Below are the band gaps of 8 crystals of space group P3m1 that contain selenium. They were calculated, not measured. The method was WC, and the program was Quantum ESPRESSO. Structures were not relaxed in this step. They had been relaxed beforehand with PBEsol. Unlike the other columns, the mean atomic mass is fixed by the formula. Limitation: the calculations say nothing about whether the crystals can be made. Some exist only on paper.

```
crystal      mean atomic mass (u)  band gap (eV)
Zn4SeS3                     54.58           1.49
Cu2SeS                      59.53           0.00
ZnCd2SeS2                   72.22           0.54
Zn4TeSe2S                   72.39           0.28
Ge2SnSe2S                   75.66           0.19
Cu2TeSe                     83.42           0.00
Zn3HgTe2SeS                 95.37           0.00
Cd3HgTe2SeS                113.01           0.00
```

The mean band gap is 0.58 eV for the 4 crystals that contain zinc. For the rest it is 0.05 eV. The mean atomic mass and the band gap tend to move in opposite directions. This holds for most entries. Compare Ge2SnSe2S with Cu2SeS. Ge2SnSe2S has the higher mean atomic mass of the two, 75.66 u against 59.53 u. Its band gap is still larger, 0.19 eV against 0.00 eV. This pair is an exception.